Calculations with PET-OMAD-S in UPET provided the shear modulus, Debye temperature and lattice parameter a of the 8 crystals of space group I4/m that contain nitrogen collected in the following table.

| crystal | shear modulus (GPa) | elastic Debye temperature (K) | a (Å) |
|---|---|---|---|
| YIn4N5 | 94.5 | 486 | 7.3772 |
| Hf5CN4 | 165.6 | 506 | 7.1505 |
| ZrHf4N5 | 153.5 | 510 | 7.1276 |
| Y4HfN5 | 140.0 | 600 | 7.5350 |
| Sc4InN5 | 134.6 | 737 | 7.1200 |
| ZrTi4N5 | 145.8 | 764 | 6.7717 |
| YAl4N5 | 144.6 | 871 | 6.6276 |
| Sc4AlN5 | 158.0 | 903 | 6.9327 |

Crystals with a higher Debye temperature generally have a smaller lattice parameter a, although the relation is not strict. A counterexample is provided by Y4HfN5 and Hf5CN4. With a Debye temperature of 600 K, Y4HfN5 exceeds the 506 K of Hf5CN4 in this respect, yet its lattice parameter a is larger: 7.5350 Å, as opposed to 7.1505 Å for Hf5CN4. The Debye temperature ranges from 486 K for YIn4N5 to 903 K for Sc4AlN5.